Calculated values of maximum shift of a host atom and maximum gap near the Fermi level for 10 point defects in crystals that contain nitrogen follow. Method: r2SCAN. Program: VASP.

```
crystal,crystal structure,defect,max. shift of a host atom (Å),max. gap near the Fermi level (eV)
MgCN2,R-3m,"Mg vacancy, cell of 31 atoms",0.167,4.14
Li14P2N6O3,P-3,"O interstitial, cell of 26 atoms",0.607,4.50
ZrSi4GeN8,I-4,"Ge-on-Si antisite, cell of 28 atoms",0.134,2.88
Sc2AlInN4,P2/m,"Sc-on-In antisite, cell of 32 atoms",0.050,1.58
YSc2In3N6,Cm,"Sc vacancy (site 1 of 2), cell of 23 atoms",0.215,0.80
HfSi2Ge2SnN8,P1,"Ge vacancy (site 1 of 2), cell of 27 atoms",0.935,0.88
AlBN2,R3m,"B-on-Al antisite, cell of 52 atoms",0.194,3.82
YScAl2N4,P2/m,"Al-on-Y antisite, cell of 32 atoms",0.173,1.41
YSc2InN4,P2/m,"In-on-Y antisite, cell of 32 atoms",0.047,1.38
YSc5N6,P2/m,"N vacancy (site 1 of 4), cell of 23 atoms",0.086,0.49
```

The maximum shift of a host atom is largest for the Ge vacancy in HfSi2Ge2SnN8 and smallest for the In-on-Y antisite in YSc2InN4, at 0.935 Å and 0.047 Å. No clear link between maximum gap near the Fermi level and maximum shift of a host atom appears here. Mean maximum shift of a host atom: 0.114 Å for the 5 crystals that contain scandium, 0.407 Å for the rest.